# Films with (110) faces: density of states near the Fermi level, work function and surface energy

The following table contains calculated values of density of states near the Fermi level, work function and surface energy for 9 films with (110) faces. The calculations were carried out in VASP 6.6.1 with PBEsol.

| crystal | crystal structure | film | DOS within 0.2 eV of the Fermi level (states/eV per atom) | work function (eV) | surface energy (J/m²) |
|---|---|---|---|---|---|
| LaH2(110) | fluorite | 4.0 Å | 0.43 | 2.17 | 0.934 |
| MgAu(110) | CsCl type | 20.8 Å | 0.30 | 4.17 | 0.957 |
| CoNiSi2(110) | P4/mmm | 9.8 Å | 0.57 | 4.85 | 1.041 |
| Al2CuAg(110) | Pmmm | 6.1 Å | 0.35 | 4.47 | 1.078 |
| NbSb2(110) | C2/m | 10.0 Å | 0.48 | 4.66 | 1.274 |
| ScTaGa2As2(110) | F222 | 6.6 Å | 0.37 | 4.24 | 1.275 |
| Zr2CO(110) | P4/mmm | 6.9 Å | 0.39 | 2.73 | 1.468 |
| Fe2CoRh(110) | P4/mmm | 8.2 Å | 0.78 | 4.91 | 2.413 |
| CuPt2W(110) | P4/mmm | 5.9 Å | 0.59 | 5.06 | 2.710 |

The lowest density of states near the Fermi level in this set, 0.30 states/eV per atom, belongs to MgAu(110), and the highest density of states near the Fermi level, 0.78 states/eV per atom, belongs to Fe2CoRh(110). It can be seen that density of states near the Fermi level and work function mostly rise together: the crystals with a higher density of states near the Fermi level usually have a larger work function. The trend does not hold everywhere. Compared with Al2CuAg(110), LaH2(110) has a higher density of states near the Fermi level (0.43 states/eV per atom against 0.35 states/eV per atom), but its work function is smaller (2.17 eV against 4.47 eV).